Calculations with SevenNet-l3i5 in SevenNet 0.13.0 gave the Poisson's ratio, shear modulus and transverse speed of sound of 9 crystals that contain arsenic. The table below shows the results. The calculations say nothing about whether every crystal here can be made. Some have so far been described only on paper.

```
crystal,Poisson's ratio,shear modulus (GPa),transverse speed of sound (km/s)
AlB2As3 (Imm2),0.258,43.7,3.1
Ga4In4SbAs6P (Pm),0.289,24.6,2.2
ZnSnAs2 (P-4m2),0.332,19.2,1.9
AlGa6As5P2 (Cm),0.282,32.9,2.7
Li6NbAsO8 (P2),0.264,49.0,3.6
Al2Ga2AsP3 (Fmm2),0.289,37.7,3.3
Ga2SbAs (P3m1),0.285,22.2,2.1
Cu8Sb3As (P4mm),0.414,16.4,1.4
AsNO (I2_12_12_1),0.239,25.4,2.6
```

The shear modulus ranges from 16.4 GPa for Cu8Sb3As to 49.0 GPa for Li6NbAsO8. Most crystals with a higher transverse speed of sound also show a higher shear modulus. Al2Ga2AsP3 and AlB2As3 are an exception. Al2Ga2AsP3 has the higher transverse speed of sound (3.3 km/s against 3.1 km/s). Yet its shear modulus is lower, at 37.7 GPa against 43.7 GPa.